### Calculated formation energy, heat capacity at 300 K and elastic constant C11 for crystals that contain ruthenium

Listed below are the formation energy, heat capacity at 300 K and elastic constant C11 of 12 crystals that contain ruthenium, as calculated with PBEsol in VASP 6.6.1.

| crystal | formation energy (eV/atom) | isobaric heat capacity at 300 K (J/(K·mol of atoms)) | C11 (GPa) |
|---|---|---|---|
| Ru4Si3Ge (R3) | -0.60 | 22.05 | 380.64 |
| Al3NiIrRu (P4mm) | -0.79 | 22.56 | 346.77 |
| TiAlRhRu (P4mm) | -0.90 | 22.69 | 351.12 |
| NbAlRu2 (Heusler) | -0.64 | 22.83 | 432.70 |
| Al3PtRhRu (P4mm) | -0.95 | 22.85 | 307.98 |
| TiAlRu2 (P4/mmm) | -0.73 | 23.14 | 394.57 |
| TaNbRuW (F-43m) | -0.11 | 24.12 | 464.72 |
| ScRu (CsCl type) | -0.49 | 24.26 | 260.16 |
| Ga2CoRu (P4/mmm) | -0.32 | 24.32 | 306.14 |
| TaRuW2 (F-43m) | -0.03 | 24.66 | 456.55 |
| TiRu6W (P4/mmm) | -0.10 | 24.87 | 441.37 |
| TiNbRu6 (P4/mmm) | -0.15 | 25.02 | 408.47 |

In most cases, the crystal with the higher formation energy also has the higher heat capacity at 300 K. Ru4Si3Ge and Al3PtRhRu go against this tendency. With a formation energy of -0.60 eV/atom, Ru4Si3Ge is above Al3PtRhRu (-0.95 eV/atom), while the heat capacity at 300 K of Ru4Si3Ge, 22.05 J/(K·mol of atoms), is lower than that of Al3PtRhRu, 22.85 J/(K·mol of atoms). Among the entries, 5 crystals contain aluminium. Their heat capacity at 300 K averages 22.81 J/(K·mol of atoms), and that of the other crystals 24.19 J/(K·mol of atoms).